# Mean nearest-neighbour distance and surface energy of films with (110) faces from calculation

The table below lists the mean nearest-neighbour distance and surface energy of 9 films with (110) faces, calculated at the PBEsol level with VASP 6.6.1.

| crystal | crystal structure | film | mean nearest-neighbour distance (Å) | surface energy (J/m²) |
|---|---|---|---|---|
| CsRb3(110) | Fm-3m | 16.0 Å | 4.875 | 0.09 |
| NaCl(110) | rock salt | 7.9 Å | 2.707 | 0.35 |
| Cu4SO(110) | P-43m | 9.6 Å | 1.962 | 0.46 |
| MgZnO2(110) | P4/mmm | 4.2 Å | 2.108 | 0.86 |
| LuTiN2(110) | P4/mmm | 6.7 Å | 2.139 | 1.13 |
| CoNiSi4(110) | I4_1/amd | 3.8 Å | 2.282 | 1.74 |
| Pd8Mo(110) | I4/mmm | 11.6 Å | 2.669 | 1.77 |
| AlNi(110) | CsCl type | 6.1 Å | 2.434 | 1.82 |
| FeCo(110) | CsCl type | 9.9 Å | 2.385 | 2.62 |

The mean nearest-neighbour distance does not follow the surface energy in any evident way across this set. Of all entries, FeCo(110) shows the highest surface energy, 2.62 J/m², and CsRb3(110) the lowest, 0.09 J/m².